# Crystals that contain tungsten, bulk modulus, density, transverse speed of sound and shear modulus

This entry collects bulk modulus, density, transverse speed of sound and shear modulus of 8 crystals that contain tungsten. We calculated everything with PET-OMAD-S, using UPET.

<table>
<tr><th>crystal</th><th>structure</th><th>bulk modulus (GPa)</th><th>density (g/cm³)</th><th>transverse speed of sound (km/s)</th><th>shear modulus (GPa)</th></tr>
<tr><td>NbW3Si8</td><td>P2/m</td><td>201</td><td>8.832</td><td>4.17</td><td>153.82</td></tr>
<tr><td>VW2Si4Ge2</td><td>C2/m</td><td>192</td><td>9.162</td><td>4.02</td><td>148.34</td></tr>
<tr><td>WPbS4</td><td>I4_1/a</td><td>41</td><td>5.856</td><td>1.45</td><td>12.28</td></tr>
<tr><td>NbWC</td><td>P3m1</td><td>250</td><td>12.293</td><td>2.81</td><td>97.19</td></tr>
<tr><td>IrWO4</td><td>Cmmm</td><td>271</td><td>11.109</td><td>2.59</td><td>74.30</td></tr>
<tr><td>WMoPb2O8</td><td>I-4</td><td>70</td><td>7.693</td><td>1.77</td><td>24.07</td></tr>
<tr><td>W2Ge3</td><td>I4/mmm</td><td>198</td><td>12.987</td><td>2.51</td><td>81.56</td></tr>
<tr><td>TiAl2WSn2</td><td>Cc</td><td>90</td><td>7.410</td><td>2.48</td><td>45.50</td></tr>
</table>

The density runs from 5.856 g/cm³ for WPbS4 up to 12.987 g/cm³ for W2Ge3. Density and bulk modulus tend to go up together here: where the density is higher, the bulk modulus is mostly higher as well. W2Ge3 and IrWO4 don't fit this. The density of W2Ge3 is higher (12.987 g/cm³ vs. 11.109 g/cm³), but its bulk modulus of 198 GPa is lower than the 271 GPa of IrWO4. These results don't settle whether each crystal can be made. Some of them exist only on paper.